# Point defects in crystals that contain oxygen compared by outward shift of the neighbours and defect formation energy

Below are outward shift of the neighbours and defect formation energy of 10 point defects in crystals that contain oxygen, calculated with MACE-MPA-0 using MACE 0.3.16.

| crystal | crystal structure | defect | mean outward shift of neighbours (Å) | defect formation energy (eV) |
|---|---|---|---|---|
| AlGaO3 | R-3 | Ga vacancy, cell of 39 atoms | 0.125 | 8.854 |
| Sr2ZrRuO6 | I4/m | O vacancy (6-fold site), cell of 29 atoms | 0.007 | 4.524 |
| MgZn2O3 | R3 | Mg vacancy (site 1 of 2), cell of 23 atoms | 0.225 | 7.319 |
| Zr2HfTiO8 | Pm | O vacancy (site 6 of 8), cell of 23 atoms | 0.096 | 5.170 |
| Mg2GeSnO6 | R3 | Mg-on-Ge antisite, cell of 40 atoms | 0.132 | 1.330 |
| MgZnO2 | P3m1 | O vacancy (next to 3 Mg and 1 Zn), cell of 35 atoms | -0.100 | 5.904 |
| Ba2CuTeO2 | P4/mmm | Ba vacancy, cell of 23 atoms | 0.136 | 5.129 |
| SrCaRu2O6 | Amm2 | O vacancy (site 4 of 4), cell of 29 atoms | -0.043 | 3.640 |
| GeSn3O8 | Cmmm | O vacancy (site 1 of 3), cell of 23 atoms | 0.041 | 4.134 |
| Mg5ZnO6 | Cm | O vacancy (site 5 of 6), cell of 35 atoms | 0.003 | 6.864 |

Here the defect formation energy and the outward shift of the neighbours look unrelated. For the 3 entries that contain zinc, the defect formation energy averages 6.696 eV. The remaining ones average 4.683 eV. All defects are in the neutral state, with energies referenced to the pure elements as the source and sink of atoms.